# Calculated volume per atom and density of crystals of space group P6_3/mmc

For 9 crystals of space group P6_3/mmc, the volume per atom and density listed here come from calculations with PBE, carried out in VASP. Unlike the other columns, the mean atomic mass needs no calculation of this kind, since it comes straight from the formula.

| crystal | mean atomic mass (u) | volume per atom (Å³) | density (g/cm³) |
|---|---|---|---|
| NdHf | 161.4 | 38.8 | 6.92 |
| Ta3N | 139.2 | 15.6 | 14.86 |
| Hf2C | 123.0 | 16.7 | 12.22 |
| InWSe3 | 107.1 | 25.6 | 6.94 |
| TaAs3 | 101.4 | 18.9 | 8.89 |
| Ca3W | 76.0 | 28.8 | 4.38 |
| Ge2N | 53.1 | 14.5 | 6.09 |
| TaAlO3 | 51.2 | 10.5 | 8.09 |
| SiN | 21.0 | 13.9 | 2.52 |

Broadly speaking, a larger volume per atom goes hand in hand with a higher mean atomic mass in this table. The comparison between Ca3W and Ta3N breaks the pattern. The volume per atom is 28.8 Å³ for Ca3W and 15.6 Å³ for Ta3N, but the mean atomic mass of Ca3W, 76.0 u, is lower than the 139.2 u found for Ta3N. Taken as a group, the 3 crystals that contain nitrogen reach an average volume per atom of 14.7 Å³, whereas the rest average 23.2 Å³. At one end of the range stands NdHf, whose volume per atom of 38.8 Å³ is the largest here. At the other end is TaAlO3, with 10.5 Å³.